## Crystals that contain magnesium: band gap, elastic constant C12 and volume per atom

The table below holds 12 crystals that contain magnesium. Its columns give the band gap, elastic constant C12 and volume per atom. The values come from calculations with LDA in CP2K 2026.2. LDA tends to give band gaps below the measured values. Expect LDA to give slightly small volumes. The densities follow and come out slightly high.

```
crystal             band gap (eV)  C12 (GPa)  volume per atom (Å³)
La3Mg (Cu3Au type)           0.00      25.44                31.901
Mg2Bi (P6/mmm)               0.00      42.23                25.457
MgHgS2 (R3m)                 0.57      52.71                23.568
MgHgTeSe (P4/mmm)            0.00      53.10                24.132
KYMgN2 (P-4m2)               1.13      65.78                20.561
Ca3MgO4 (P4/mmm)             3.64      71.34                12.406
MgSnN2 (R3m)                 0.00      85.68                13.704
MgGeN2 (R3m)                 0.39      92.92                11.686
MgPbO2 (P4mm)                1.62      94.67                16.727
MgGeN2 (P3m1)                0.37     100.17                11.683
MgSiN2 (P3m1)                1.81     111.33                10.690
MgTiO3 (R-3)                 3.65     155.54                 9.997
```

Look at the volume per atom and the elastic constant C12 side by side. Where the volume per atom is larger, the elastic constant C12 is mostly lower. An exception appears with MgPbO2 and Ca3MgO4. Of the two, MgPbO2 has the larger volume per atom: 16.727 Å³ versus 12.406 Å³. Its elastic constant C12, however, is higher: 94.67 GPa versus 71.34 GPa. The range of the elastic constant C12 runs from 25.44 GPa for La3Mg to 155.54 GPa for MgTiO3. Consider the 3 crystals that contain oxygen. Their elastic constant C12 averages 107.18 GPa. For all other crystals, the average is 69.93 GPa.